## Calculated maximum zone-centre phonon frequency without LO shift, formation energy and basal-plane product of resistivity and mean free path of crystals that contain barium

The table lists maximum zone-centre phonon frequency without LO shift, formation energy and basal-plane product of resistivity and mean free path for 8 crystals that contain barium, all calculated with PBEsol in the unnamed code.

| crystal | max. phonon at Γ, no LO shift (cm⁻¹) | formation energy (eV/atom) | basal-plane product of resistivity and mean free path (×10⁻¹⁶ Ω m²) |
|---|---|---|---|
| BaNi2As2 (I4/mmm) | 250 | -0.6959 | 8.82 |
| BaAl3Cu (I4mm) | 278 | -0.2293 | 11.34 |
| BaZn3Ga (I4mm) | 175 | -0.2551 | 12.80 |
| BaAuSi2Ge (I4mm) | 293 | -0.4693 | 13.94 |
| BaCuGe3 (I4mm) | 206 | -0.4194 | 15.40 |
| BaCuSn3 (I4mm) | 178 | -0.4585 | 16.38 |
| BaPd2As2 (I4/mmm) | 182 | -0.7840 | 17.12 |
| BaMgSi3 (I-4m2) | 333 | -0.2269 | 18.61 |

Looking at the basal-plane product of resistivity and mean free path alone, the range runs from 8.82 ×10⁻¹⁶ Ω m² for BaNi2As2 to 18.61 ×10⁻¹⁶ Ω m² for BaMgSi3. In this table the basal-plane product of resistivity and mean free path and the formation energy show no clear relation.